# A table of formation energy and effective hole mass for crystals of four elements

This table brings together 15 crystals of four elements and their formation energy and effective hole mass. The numbers come from PBE calculations run in SIESTA. A calculation of this kind cannot tell us whether a crystal can be made, and some of the crystals listed here exist only on paper.

\begin{tabular}{lrr}
\hline
crystal & formation energy (eV/atom) & hole mass (mₑ) \\
\hline
Mg3ZnHg2Te6 (P3m1) & -0.56 & 0.267 \\
HfTiPb2O6 (P4/mmm) & -2.47 & 0.467 \\
NaLi3Nb4O12 (R3) & -2.60 & 2.371 \\
Sr2TiSnO6 (Amm2) & -2.69 & 1.206 \\
Mg2Hg2Te3Se (Fmm2) & -0.60 & 0.189 \\
LuYV2O8 (I-4m2) & -3.06 & 4.553 \\
Sc2AlInN4 (R3m) & -1.29 & 0.632 \\
NbTl6AsSe8 (P-43m) & -0.47 & 1.064 \\
Mg6Al3GaO12 (Cm) & -2.60 & 2.371 \\
Sc6AlInN8 (Pm) & -1.71 & 0.613 \\
Al4GaSbP4 (Cm) & -0.48 & 0.341 \\
Zn8Te5Se2S (Pm) & -0.46 & 0.195 \\
Ba2ScTaO6 (Fm-3m) & -3.31 & 1.301 \\
Y2TaNbO8 (P-1) & -3.19 & 3.772 \\
LaScAl2O6 (I-42m) & -3.24 & 1.050 \\
\hline
\end{tabular}

On the whole, crystals with a larger effective hole mass have a lower formation energy, though not every pair follows this. Not every crystal fits, though. NaLi3Nb4O12 has a larger effective hole mass than LaScAl2O6 (2.371 mₑ against 1.050 mₑ), yet a higher formation energy (-2.60 eV/atom against -3.24 eV/atom). The effective hole mass of NbTl6AsSe8, 1.064 mₑ, is very close to that of LaScAl2O6, 1.050 mₑ. Their formation energy is not: -0.47 eV/atom for NbTl6AsSe8 and -3.24 eV/atom for LaScAl2O6. No crystal here goes above the formation energy of Zn8Te5Se2S, which is -0.46 eV/atom, or below that of Ba2ScTaO6, which is -3.31 eV/atom. The mean formation energy is -2.90 eV/atom among the 8 crystals that contain oxygen, compared with -0.80 eV/atom among the rest.